## Formation energy and elastic constant C11: results for crystals of space group P-42_1m

This table holds formation energy and elastic constant C11 for 9 crystals of space group P-42_1m. The calculations used MACE-MPA-0 as implemented in MACE 0.3.16.

| crystal | formation energy (eV/atom) | C11 (GPa) |
|---|---|---|
| Cr3SnP | 0.1617 | 102 |
| RuPbO4 | -1.0844 | 156 |
| PtIrO4 | -0.7728 | 201 |
| HfGeO4 | -2.6740 | 240 |
| TiNbO4 | -2.8842 | 251 |
| TiRuO4 | -2.1005 | 251 |
| ZrSiO4 | -2.9792 | 280 |
| La2Si3N4O3 | -2.2067 | 286 |
| TiSiO4 | -2.9265 | 342 |

The highest formation energy is found for Cr3SnP (0.1617 eV/atom), the lowest formation energy for ZrSiO4 (-2.9792 eV/atom). A higher formation energy tends to go with a lower elastic constant C11. La2Si3N4O3 is an exception. Its formation energy is higher than that of TiNbO4 (-2.2067 eV/atom against -2.8842 eV/atom), but its elastic constant C11 is higher (286 GPa against 251 GPa). The 3 crystals that contain silicon have a mean formation energy of -2.7041 eV/atom. For the others, the mean is -1.5590 eV/atom.